Table of elastic constant C44 and elastic constant C11, crystals of space group P6_3/mmc

The table below lists the elastic constant C44 and elastic constant C11 of 14 crystals of space group P6_3/mmc, calculated with PBEsol in the unnamed code.

```
crystal,C44 (GPa),C11 (GPa)
TaN,267.2,601
Nb2AlC,149.6,336
Nb2AlN,156.5,331
ThPt3,28.1,303
Al3Co,66.3,240
Al3SiC2,41.5,215
Ti2Zn,56.5,189
GaInS3,37.1,111
ScInS2,30.2,96
BaTaS3,2.4,92
TlBiS2,25.0,75
Mg3ZnAg2,27.5,74
LiNbF3,1.6,56
RbGaTe2,12.5,45
```

The elastic constant C11 ranges from 45 GPa for RbGaTe2 to 601 GPa for TaN. A higher elastic constant C44 generally goes together with a higher elastic constant C11 in this table. The tendency does not hold for Ti2Zn and ThPt3. Although the elastic constant C44 of Ti2Zn is higher (56.5 GPa, compared with 28.1 GPa), its elastic constant C11 of 189 GPa is lower than the 303 GPa of ThPt3.